**Log entry: formation energy, bulk modulus and effective electron mass of crystals that contain lanthanum**

For 13 crystals that contain lanthanum I ran PBEsol calculations in Quantum ESPRESSO to get the formation energy, bulk modulus and effective electron mass. The values are in the table. I took the mean atomic mass from the formula, not from the calculations.

```
crystal,structure,formation energy (eV/atom),mean atomic mass (u),bulk modulus (GPa),electron mass (mₑ)
LaAlO3,cubic perovskite,-3.42,42.8,208.8,0.51
LaAlO3,Imma,-3.42,42.8,195.9,0.62
KLaTi2O6,Fm-3m,-3.12,37.0,194.1,0.54
KLaHf2O6,P4/mmm,-3.35,63.1,182.3,0.57
CaLaAlO4,I4mm,-3.29,38.6,166.9,0.63
LaAlPbO4,I4mm,-2.66,62.4,156.4,0.53
BaLaAlO4,I4mm,-3.15,52.5,146.3,0.59
LaYSi2O7,C2,-3.29,36.0,128.2,0.55
La2ScAlO6,Cm,-3.36,44.6,122.6,0.64
La4SeSO4,C2/m,-3.18,73.1,105.4,0.87
LaAgF4,R-3m,-2.99,53.8,61.4,0.60
LaH2F,P6/mmm,-1.66,40.0,60.8,1.61
KLaTe2,R-3m,-1.44,108.3,27.0,0.50
```

Where the formation energy is higher, the bulk modulus is usually lower. The rule is not strict. Compare KLaTi2O6 and La2ScAlO6. The formation energy of KLaTi2O6 is higher (−3.12 eV/atom against −3.36 eV/atom), and still its bulk modulus is higher (194.1 GPa against 122.6 GPa). The formation energy hardly separates KLaTi2O6 from La4SeSO4 (−3.12 eV/atom against −3.18 eV/atom), while the bulk modulus does: 194.1 GPa against 105.4 GPa. Averaged over the 10 crystals that contain oxygen, the bulk modulus is 160.7 GPa. For the rest it is 49.7 GPa.